## Crystals that contain caesium compared by volume per atom and maximum zone-centre phonon frequency without LO shift

In this section we look at 19 crystals that contain caesium, whose volume per atom and maximum zone-centre phonon frequency without LO shift were calculated with PET-OMat-S in UPET 0.3.1 and are given in the table below.

```
crystal             structure  volume per atom (Å³)  max. phonon at Γ, no LO shift (cm⁻¹)
Cs2Mg2BiSb               P4mm                 38.75                                233.85
Cs2YInBrCl5              I4mm                 38.68                                259.78
Cs2GePbCl6             P4/mmm                 34.33                                229.85
CsRbAu2                P4/mmm                 39.28                                 80.10
Cs2ZrZn3F12              R-3m                 17.91                                568.07
CsCuI3               P6_3/mmc                 38.76                                118.21
CsV2P2                 I4/mmm                 23.75                                378.14
Cs4CrPtF12               R-3m                 21.67                                601.66
CsVCuN2                 P-4m2                 17.45                                519.74
CsFeTe2                  C2/c                 39.27                                239.01
Cs2BaZrS4               P-3m1                 31.58                                254.92
CsRbICl                  P4mm                 50.68                                 90.09
CsSrF3       cubic perovskite                 22.54                                323.35
Cs2LiLaCl6              Fm-3m                 31.88                                263.77
CsPbF3       cubic perovskite                 23.53                                150.76
CsY2AsC                  P4mm                 34.86                                353.11
CsLaTi2Se6              P-6m2                 25.36                                343.68
CsMo2BiO8               P-3m1                 23.20                                881.09
CsLiSnN2                P-4m2                 19.82                                509.88
```

The volume per atom is largest for CsRbICl, where it reaches 50.68 Å³, and smallest for CsVCuN2, where it comes to 17.45 Å³. The table suggests that the maximum zone-centre phonon frequency without LO shift generally runs against the volume per atom: crystals whose volume per atom is larger mostly have a maximum zone-centre phonon frequency without LO shift that is lower. CsY2AsC is one case that doesn't fit. Its volume per atom of 34.86 Å³ is larger than the 23.53 Å³ of CsPbF3. Its maximum zone-centre phonon frequency without LO shift of 353.11 cm⁻¹ is higher than the 150.76 cm⁻¹ of CsPbF3. A similar volume per atom does not guarantee a similar maximum zone-centre phonon frequency without LO shift. For CsPbF3 and CsMo2BiO8 the volume per atom is 23.53 Å³ and 23.20 Å³, but the maximum zone-centre phonon frequency without LO shift is 150.76 cm⁻¹ and 881.09 cm⁻¹. Among the crystals, 4 contain fluorine. Their volume per atom averages 21.41 Å³, and that of the others averages 32.51 Å³.